This screening covered 12 gold vacancies. Their defect formation energy and density of states near the Fermi level were computed with PBEsol in the unnamed plane-wave code and are collected in the table.

| crystal | crystal structure | defect | defect formation energy (eV) | DOS within 0.4 eV of the Fermi level (states/eV per atom) |
|---|---|---|---|---|
| ThAu | Cmcm | Au vacancy, +1.5% biaxial strain in the (001) plane, cell of 23 atoms | 2.185 | 1.08 |
| AuPt7 | Fm-3m | Au vacancy, cell of 31 atoms | 0.481 | 1.25 |
| CaAl8Au4Si | P4mm | Au vacancy (site 1 of 4), cell of 27 atoms | 2.736 | 0.31 |
| CoAu5Sn6 | P-3m1 | Au vacancy (site 3 of 3), cell of 35 atoms | 0.997 | 0.46 |
| In4Au | I4/mmm | Au vacancy, cell of 24 atoms | -0.151 | 0.41 |
| Hf2Au | I4/mmm | Au vacancy, −0.75% biaxial strain in the (001) plane, cell of 26 atoms | 0.930 | 0.54 |
| CaAu5 | F-43m | Au vacancy (16-fold site), cell of 23 atoms | 0.024 | 0.30 |
| MnAlFeAu | F-43m | Au vacancy, cell of 31 atoms | 1.321 | 0.71 |
| Tl2Au | I4/mcm | Au vacancy, cell of 23 atoms | 0.286 | 0.44 |
| CrAu7 | Fm-3m | Au vacancy (next to 12 Au), cell of 31 atoms | 0.503 | 0.36 |
| Ba3Zn2Au2P4 | P-3m1 | Au vacancy, cell of 32 atoms | 0.959 | 0.13 |
| AuSn | Cmcm | Au vacancy, −1.5% biaxial strain in the (11-20) plane, cell of 31 atoms | 0.075 | 0.37 |

Across the table, the density of states near the Fermi level does not follow the defect formation energy in any obvious way. The Au vacancy in In4Au and the Au vacancy in CaAl8Au4Si mark the lower and upper limits of the defect formation energy, with -0.151 eV and 2.736 eV respectively. All defects considered here are neutral. Their energies refer to exchanging atoms with the pure elements.